## Table of work function and density of states near the Fermi level for films that contain ruthenium

Calculations with PW91 in VASP gave the work function and density of states near the Fermi level listed here for 11 films that contain ruthenium. Before these calculations, the crystal structures were relaxed with PBEsol.

| crystal | crystal structure | film | work function (eV) | DOS within 0.2 eV of the Fermi level (states/eV per atom) |
|---|---|---|---|---|
| Co2Ru(0001) | – | 12 Å, Ru at the surface | 5.3 | 1.193 |
| NiRuSi4(101) | P4/mmm | 12.7 Å | 5.0 | 0.320 |
| AlCuRu2(100) | Pmn2_1 | 8.6 Å | 4.9 | 0.883 |
| Al6Rh5Ru5Ge4(110) | – | 10 Å, Ge at the surface | 4.8 | 0.460 |
| RuO2(110) | I4_1/amd | 6.7 Å | 4.8 | 0.902 |
| Al2RhRu(110) | – | 10 Å, Al at the surface | 4.8 | 0.587 |
| V2CoRuGe2(100) | Pmn2_1 | 9.4 Å | 4.6 | 1.050 |
| Ru2AsP(010) | Pmn2_1 | 11.2 Å | 4.6 | 0.812 |
| TiCuRu2(110) | P4/mmm | 8.7 Å | 4.5 | 1.139 |
| RhRu(11-20) | R-3m | 6.7 Å | 4.4 | 1.508 |
| Mg3RuC4(100) | Immm | 8.5 Å | 3.8 | 0.370 |

The work function and the density of states near the Fermi level did not appear to be related in any clear way here. Of all entries, the work function was largest for Co2Ru(0001) (5.3 eV) and smallest for Mg3RuC4(100) (3.8 eV).